Calculated formation energy and minimum optical phonon frequency of crystals that contain copper

The table holds calculated formation energy and minimum optical phonon frequency of 10 crystals that contain copper. Method: PBEsol. Program: unnamed code.

```
crystal	structure	formation energy (eV/atom)	min. optical phonon at Γ (cm⁻¹)
Cu2Ag3	P4/nmm	0.0338	43.4
Ti2AlCu	P3m1	-0.0988	102.5
Al2CuAg	P-6m2	-0.0973	73.1
VCu2	Immm	0.1091	131.2
AlCu2AgTe4	I-42m	-0.1216	45.8
Cu2AgIr	P4/mmm	0.1814	25.0
Cu2AuSn3	C2/m	-0.1191	33.2
AlCu2Ag	Heusler	-0.0890	147.8
CuCSN	R3m	0.1626	128.8
AlGaCu2Se2S2	C2	-0.6223	64.5
```

Here the minimum optical phonon frequency says little about the formation energy. No clear trend is seen. The minimum optical phonon frequency is highest for AlCu2Ag (147.8 cm⁻¹) and lowest for Cu2AgIr (25.0 cm⁻¹).